The surface energy and electron affinity of 11 films that contain selenium are given in the table. All of them were obtained from calculations with r2SCAN+D3(BJ) in the unnamed code.

| crystal | crystal structure | film | surface energy (J/m²) | electron affinity (eV) |
|---|---|---|---|---|
| Ag2SeO4(001) | Fddd | 6.3 Å | 0.5 | 5.30 |
| Zn2SeS(11-20) | P3m1 | 7.8 Å | 0.6 | 3.29 |
| BaSe2(010) | C2/c | 12.0 Å | 0.7 | 3.20 |
| Sr5TeSe4(001) | I4/m | 6.3 Å | 0.5 | 1.96 |
| ZnCd2Se2S(100) | I-4m2 | 10.5 Å | 0.5 | 4.08 |
| Zn2BeTeSe2(11-20) | P3m1 | 8.0 Å | 0.6 | 3.24 |
| SrAgBiSe3(010) | P2_1/m | 10.4 Å | 0.6 | 3.90 |
| Zn4CdTe4Se(100) | Imm2 | 8.6 Å | 0.4 | 3.36 |
| NaAuSe(11-20) | P6_3/mmc | 4.4 Å | 0.5 | 2.90 |
| Ag2HgGeSe4(100) | I-42m | 14.7 Å | 0.5 | 5.34 |
| InCuSe2(110) | I-42d | 10.2 Å | 0.6 | 4.31 |

There is no clear pattern linking the electron affinity to the surface energy in these data. Ag2HgGeSe4(100) has the largest electron affinity in the table, at 5.34 eV. The smallest electron affinity belongs to Sr5TeSe4(001), at 1.96 eV.